For 10 crystals that contain silver the densities of states near the Fermi level were computed with AM05, using Elk 10.4.9, and the results are listed below. Before these calculations, the structures had been relaxed with a different method, PBEsol. The mean atomic mass column comes from the chemical formula alone, not from the calculations.

| crystal | structure | DOS within 0.2 eV of the Fermi level (states/eV per atom) | mean atomic mass (u) |
|---|---|---|---|
| Ag2Pt2WMo3 | Pmm2 | 0.6 | 134.70 |
| Ag3Au | Cu3Au type | 0.3 | 130.15 |
| Ag3Sb | Pmmn | 0.2 | 111.34 |
| Ag3Sn | Cu3Au type | 0.3 | 110.58 |
| InAg3 | Cu3Au type | 0.3 | 109.61 |
| Nb2CuAg | P4mm | 0.9 | 89.31 |
| Ag2F | CdI2 type | 0.1 | 78.25 |
| AlAgGe | half-Heusler | 0.2 | 69.16 |
| Ti2CuAg | P4mm | 0.6 | 66.79 |
| Sc2CuAg | P4mm | 1.3 | 65.33 |

At the top end of the density of states near the Fermi level column sits Sc2CuAg with 1.3 states/eV per atom. At the bottom end sits Ag2F with 0.1 states/eV per atom. Comparing the mean atomic mass with the density of states near the Fermi level across the table, no obvious trend shows up.